### Calculated volume per atom and density of states near the Fermi level of crystals of four elements

Calculations with PBE, performed in GPAW 26.7.0, provide the volume per atom and density of states near the Fermi level of 18 crystals of four elements, which are shown in the table.

| crystal | structure | volume per atom (Å³) | DOS within 0.2 eV of the Fermi level (states/eV per atom) |
|---|---|---|---|
| NaGaBiI | P6_3mc | 45.2 | 0.63 |
| KTiPBr2 | P-6m2 | 29.0 | 0.24 |
| CuAgSnBi | P3m1 | 23.0 | 0.40 |
| LiAl2AgSi2 | P-3m1 | 17.8 | 0.17 |
| NaFeNiAs2 | I-4m2 | 17.7 | 0.49 |
| MnInNiAg | P4mm | 16.1 | 0.69 |
| ZrTi2WSi4 | Pm | 15.4 | 0.54 |
| TaNbV3Mn | R3m | 14.7 | 0.49 |
| Al2B2SbN3 | Amm2 | 14.5 | 0.19 |
| Ni3IrSi2Ge2 | Pm | 13.6 | 0.29 |
| AlNiRhIr | R3m | 13.6 | 1.35 |
| Ni2PtRuSi4 | Pm | 13.5 | 0.30 |
| MnCoNiPt | Pmmm | 12.7 | 1.25 |
| MgHfOs2C4 | P4mm | 12.1 | 0.50 |
| Hf2Ti2MoN5 | Imm2 | 10.6 | 0.50 |
| TaNbVC3 | P3m1 | 10.6 | 0.43 |
| TiNbW3N5 | P3m1 | 10.3 | 0.46 |
| Cr2WMoN4 | P3m1 | 9.2 | 0.57 |

The values of volume per atom span the interval between Cr2WMoN4, at 9.2 Å³, and NaGaBiI, at 45.2 Å³. The density of states near the Fermi level does not follow the volume per atom in any evident way here.

PBE usually gives volumes slightly larger than measured ones, and so densities that are slightly too low.